## Calculated gap between filled and empty levels, outward shift of the neighbours and maximum shift of a host atom for point defects in crystals that contain nitrogen

Here are 17 point defects in crystals that contain nitrogen. The columns show gap between filled and empty levels, outward shift of the neighbours and maximum shift of a host atom. These are calculated values. The method is PBE, and the program is the unnamed code.

| crystal | crystal structure | defect | gap between filled and empty levels (eV) | mean outward shift of neighbours (Å) | max. shift of a host atom (Å) |
|---|---|---|---|---|---|
| Hf5GeN8 | I-4 | Hf vacancy (site 1 of 2), cell of 27 atoms | 0.03 | 0.429 | 0.84 |
| Sc4AlInN6 | C2/m | N vacancy (next to 2 Al, 1 In and 3 Sc), cell of 23 atoms | 0.00 | 0.057 | 0.34 |
| Sc3AlGa2N6 | Cm | Ga vacancy (site 1 of 2), cell of 35 atoms | 0.00 | 0.281 | 0.30 |
| Si2N2O | Cmc2_1 | O vacancy, cell of 39 atoms | 4.43 | -0.239 | 0.25 |
| SiGe2Sn3N8 | Pm | Sn-on-Ge antisite (site 2 of 2), cell of 28 atoms | 0.78 | 0.139 | 0.23 |
| AlGa2N3 | P6_3mc | Ga vacancy (site 2 of 2), cell of 47 atoms | 0.03 | 0.182 | 0.23 |
| Al2InN3 | Cmc2_1 | Al-on-In antisite, cell of 48 atoms | 2.21 | -0.212 | 0.22 |
| Ti2N2O | Cmc2_1 | O vacancy, cell of 29 atoms | 0.27 | -0.082 | 0.20 |
| Si9Ge3N16 | P1 | N vacancy (site 3 of 16), cell of 27 atoms | 0.27 | -0.036 | 0.17 |
| Y2Sc2InN5 | C2/m | N vacancy (next to 2 In, 1 Sc and 3 Y), cell of 29 atoms | 0.00 | 0.053 | 0.13 |
| Y2Al2GaInN6 | P1 | In-on-Y antisite (site 1 of 2), cell of 36 atoms | 1.95 | -0.057 | 0.12 |
| Sc4Al3InN8 | C2/m | N vacancy (next to 4 Al and 2 Sc), cell of 47 atoms | 0.00 | 0.079 | 0.10 |
| YSc2In3N6 | Cm | Sc-on-In antisite (site 1 of 3), cell of 24 atoms | 1.38 | -0.052 | 0.08 |
| Sc4In3N7 | C2/m | Sc-on-In antisite (site 2 of 2), cell of 28 atoms | 1.24 | -0.056 | 0.08 |
| ScInN2 | R-3m | Sc-on-In antisite, cell of 28 atoms | 1.76 | -0.056 | 0.06 |
| Al5GaN6 | Cm | Ga-on-Al antisite (site 3 of 5), cell of 36 atoms | 3.45 | 0.053 | 0.06 |
| Ta3NbN4 | Cmm2 | Nb-on-Ta antisite (site 1 of 2), cell of 32 atoms | 0.00 | 0.011 | 0.01 |

A larger outward shift of the neighbours mostly goes with a smaller gap between filled and empty levels. The link is not strict. The Ga-on-Al antisite in Al5GaN6 and the O vacancy in Ti2N2O break this trend. The Ga-on-Al antisite in Al5GaN6 has the larger outward shift of the neighbours of the two, 0.053 Å against -0.082 Å. Yet its gap between filled and empty levels is larger: 3.45 eV against 0.27 eV.